Crystals of two elements, degree of spin polarisation near the Fermi level and maximum atomic spin moment

I calculated the degree of spin polarisation near the Fermi level and maximum atomic spin moment of 17 crystals of two elements with RPBE in VASP, and the table below lists the results. All geometries come from an earlier relaxation with PBE. The mean atomic mass is not a result of the calculations. It follows from the formula.

```
crystal    structure  degree of spin polarisation (%)  mean atomic mass (u)  max. spin moment of an atom (μB)
MnPt3     Cu3Au type                               21                   160                             3.816
GaRu3       P6_3/mmc                               16                    93                             0.261
Ni3Pt           C2/c                               74                    93                             0.715
MnRu3           Cmmm                               10                    90                             2.945
CoPd            P3m1                               71                    83                             2.014
CoPd       CsCl type                               88                    83                             2.011
CoRh         WC type                               28                    81                             1.971
YFe2     cubic Laves                               19                    67                             2.031
CoCu3           R-3m                               48                    62                             1.645
MnNi       CsCl type                               61                    57                             3.552
Fe7Ni          Im-3m                               33                    56                             2.614
MnFe3           Cmmm                               46                    56                             2.292
Co3N          P6_322                               55                    48                             1.022
Fe4C           Pm-3m                               69                    47                             3.058
Fe3N          P6_322                               51                    45                             2.127
FeSi2       fluorite                                7                    37                             0.305
VO2           rutile                               99                    28                             1.075
```

Of all rows, MnPt3 shows the largest maximum atomic spin moment, at 3.816 μB. The smallest maximum atomic spin moment belongs to GaRu3, at 0.261 μB. I checked whether the maximum atomic spin moment tracks the mean atomic mass, and in this set it does not in any clear way.